Calculated values of formation energy and mean nearest-neighbour distance for 12 crystals that contain selenium follow. Method: r2SCAN. Program: VASP.

```
crystal     structure  formation energy (eV/atom)  mean nearest-neighbour distance (Å)
Zn7SeS6          Imm2                     -0.9598                                 2.34
GaAuSe2         P-3m1                     -0.1174                                 2.70
InAgSe2          R-3m                     -0.4653                                 2.81
Zn3Te2Se         C2/m                     -0.3107                                 2.67
Pb5Te2Se3        R-3m                     -0.6066                                 3.15
Mg4Te2SeS        C2/m                     -1.2126                                 2.76
Tl3SeO4F       I4/mcm                     -1.1365                                 2.16
NaSbSe2          R-3m                     -0.7313                                 2.92
HgSnTeSe         Ima2                     -0.1255                                 2.85
Rb5NaSe3        P-62m                     -1.1141                                 3.16
AlInAg2Se4         Pm                     -0.5433                                 2.47
ZnPb2Te2Se       I4mm                     -0.4108                                 2.82
```

Knowing the formation energy says little here about the mean nearest-neighbour distance. The highest formation energy belongs to GaAuSe2 (-0.1174 eV/atom), the lowest formation energy to Mg4Te2SeS (-1.2126 eV/atom).

These calculations say nothing about whether every crystal listed can be made. Some of them exist only on paper.